Calculated volume per atom, density of states near the Fermi level, formation energy and density of crystals that contain phosphorus

For 10 crystals that contain phosphorus, I calculated the volume per atom, density of states near the Fermi level, formation energy and density with PBE in VASP. The results are in the table below.

| crystal | structure | volume per atom (Å³) | DOS within 0.2 eV of the Fermi level (states/eV per atom) | formation energy (eV/atom) | density (g/cm³) |
|---|---|---|---|---|---|
| Sc5PN4 | C2/m | 13.02 | 0.10 | −1.69 | 4.0 |
| HfTi3P3C | R3m | 14.72 | 0.48 | −1.00 | 6.0 |
| ZrHfCuP | P2_1/m | 16.92 | 0.66 | −0.82 | 8.9 |
| Ca3Hg3As2P | P-6 | 24.40 | 0.38 | −0.59 | 6.8 |
| TaNb2P3 | P-3m1 | 16.26 | 0.73 | −0.57 | 7.8 |
| NiP2 | Pnnm | 13.94 | 0.27 | −0.39 | 4.8 |
| AlIn4P2N3 | R3m | 18.58 | 0.07 | −0.03 | 5.3 |
| PbSb2P2I2 | R3m | 29.25 | 0.58 | 0.09 | 6.2 |
| Mo2P | I4_1/amd | 15.61 | 1.36 | 0.17 | 7.9 |
| Pb4Bi2PN | Amm2 | 27.70 | 0.52 | 0.28 | 9.7 |

At 1.36 states/eV per atom, the density of states near the Fermi level of Mo2P is the highest in the table. That of AlIn4P2N3, at 0.07 states/eV per atom, is the lowest. There is a general tendency for the density of states near the Fermi level to be higher where the density is higher. For Pb4Bi2PN and TaNb2P3 the tendency is reversed. The density is 9.7 g/cm³ for Pb4Bi2PN and 7.8 g/cm³ for TaNb2P3, while the density of states near the Fermi level is 0.52 states/eV per atom and 0.73 states/eV per atom, so that the density of states near the Fermi level of Pb4Bi2PN is lower despite its higher density. Taking separately the 3 crystals that contain nitrogen, I find a mean density of states near the Fermi level of 0.23 states/eV per atom, compared with 0.64 states/eV per atom for the other crystals. The density is 7.8 g/cm³ for TaNb2P3 and 7.9 g/cm³ for Mo2P, practically the same. The density of states near the Fermi level, by contrast, is 0.73 states/eV per atom and 1.36 states/eV per atom respectively.